## Films that contain tungsten: density of states near the Fermi level and mean nearest-neighbour distance

Calculations with PBE in the unnamed plane-wave code provided the density of states near the Fermi level and mean nearest-neighbour distance for the 11 films that contain tungsten in the following table.

```
crystal             crystal structure                     film  DOS within 0.2 eV of the Fermi level (states/eV per atom)  mean nearest-neighbour distance (Å)
TiW2(100)                        C2/m                    7.8 Å                                                       1.17                               2.6498
TaNbW(10-10)                        –   8 Å, Nb at the surface                                                       0.99                               2.6925
TiAl4W(010)                      Amm2                    5.8 Å                                                       0.82                               2.7020
TaW(010)                         Cmmm                   11.6 Å                                                       0.81                               2.7580
Nb2W3(010)                       Fmmm                    9.1 Å                                                       0.80                               2.7338
Pt3W(100)                      I4/mmm                    9.8 Å                                                       0.78                               2.6934
TaW2MoSi8(100)                      –   9 Å, Ta at the surface                                                       0.53                               2.5609
Pd2W10Si15Ge3(010)                  –  12 Å, Pd at the surface                                                       0.48                               2.5673
Ta5W2N7(11-20)                      –   10 Å, W at the surface                                                       0.41                               2.1623
WO2(100)                       rutile                   10.0 Å                                                       0.35                               1.9385
HfVWC3(11-20)                    P3m1                    9.4 Å                                                       0.32                               2.0419
```

Crystals with a larger mean nearest-neighbour distance mostly have a higher density of states near the Fermi level as well. For Nb2W3(010) and TiW2(100), the tendency is reversed. Although Nb2W3(010) has the larger mean nearest-neighbour distance (2.7338 Å against 2.6498 Å), its density of states near the Fermi level of 0.80 states/eV per atom is lower than that of TiW2(100), 1.17 states/eV per atom. Of all entries, TaW(010) has the largest mean nearest-neighbour distance (2.7580 Å) and WO2(100) the smallest (1.9385 Å).